### Results for films with (010) faces: minimum direct gap, mean nearest-neighbour distance, ionisation energy and surface energy

Below you will find minimum direct gap, mean nearest-neighbour distance, ionisation energy and surface energy of 8 films with (010) faces. The numbers come from PBE calculations run in the unnamed plane-wave code.

\begin{tabular}{lrrrrrr}
\hline
crystal & crystal structure & film & minimum direct gap (eV) & mean nearest-neighbour distance (Å) & ionisation energy (eV) & surface energy (J/m²) \\
\hline
Ga3Sb2P(010) & Imm2 & 19.0 Å & 0.2 & 2.490 & 4.50 & 0.443 \\
In3Sb2As(010) & Imm2 & 13.8 Å & 0.2 & 2.743 & 4.58 & 0.350 \\
Ga4SbAs2P(010) & Cm & 10.3 Å & 0.8 & 2.448 & 4.87 & 0.502 \\
Al3InSb2P2(010) & Cm & 10.6 Å & 1.0 & 2.467 & 5.14 & 0.555 \\
YScInN3(010) & Imm2 & 9.5 Å & 1.4 & 2.276 & 3.88 & 0.869 \\
In5As2P3(010) & Cm & 4.3 Å & 1.7 & 2.541 & 5.28 & 0.415 \\
Ca2PbO4(010) & Pbam & 9.9 Å & 1.8 & 2.224 & 5.24 & 0.962 \\
LiInSe2(010) & Pna2\_1 & 4.3 Å & 2.2 & 2.503 & 6.15 & 0.309 \\
\hline
\end{tabular}

Sorting by surface energy mostly sorts by mean nearest-neighbour distance in reverse: crystals with a higher surface energy generally show a smaller mean nearest-neighbour distance. In3Sb2As(010) and LiInSe2(010) are a case where it does not hold. In3Sb2As(010) has 0.350 J/m² for surface energy and LiInSe2(010) has 0.309 J/m², yet the mean nearest-neighbour distance of In3Sb2As(010) is larger, at 2.743 Å against 2.503 Å. Of all the crystals listed, Ca2PbO4(010) has the highest surface energy (0.962 J/m²) and LiInSe2(010) the lowest (0.309 J/m²). If we split the table, the 3 crystals that contain arsenic come to 0.422 J/m² on average for surface energy, and the remaining ones to 0.628 J/m².